We calculate density of states near the Fermi level, net spin moment per atom and work function for 6 films that contain oxygen with revPBE, using SIESTA, and list them below. The crystal structures come from an earlier relaxation with PBEsol.

| crystal | crystal structure | film | DOS within 0.2 eV of the Fermi level (states/eV per atom) | net moment per atom (μB) | work function (eV) |
|---|---|---|---|---|---|
| SrFe2O3(100) | Cmmm | 7.7 Å | 0.6 | 1.00 | 2.50 |
| TiNbO4(100) | I-4m2 | 3.9 Å | 0.4 | 0.00 | 3.61 |
| FeCoO2(110) | P4/mmm | 4.2 Å | 0.5 | 1.75 | 3.83 |
| VO2(001) | P4_2/mnm | 5.6 Å | 0.5 | 0.33 | 4.50 |
| Nb2VWO8(010) | Cmm2 | 6.8 Å | 0.4 | 0.23 | 4.71 |
| NbFeO4(100) | Cmmm | 13.0 Å | 0.4 | 0.75 | 5.64 |

The net spin moment per atom is largest for FeCoO2(110), at 1.75 μB, and smallest for TiNbO4(100), at 0.00 μB. A larger net spin moment per atom mostly goes with a higher density of states near the Fermi level. Compare FeCoO2(110) with SrFe2O3(100): the net spin moment per atom of FeCoO2(110) is larger at 1.75 μB (against 1.00 μB), but its density of states near the Fermi level of 0.5 states/eV per atom is lower than the 0.6 states/eV per atom of SrFe2O3(100). The 3 crystals that contain iron have a mean net spin moment per atom of 1.17 μB, the rest 0.19 μB.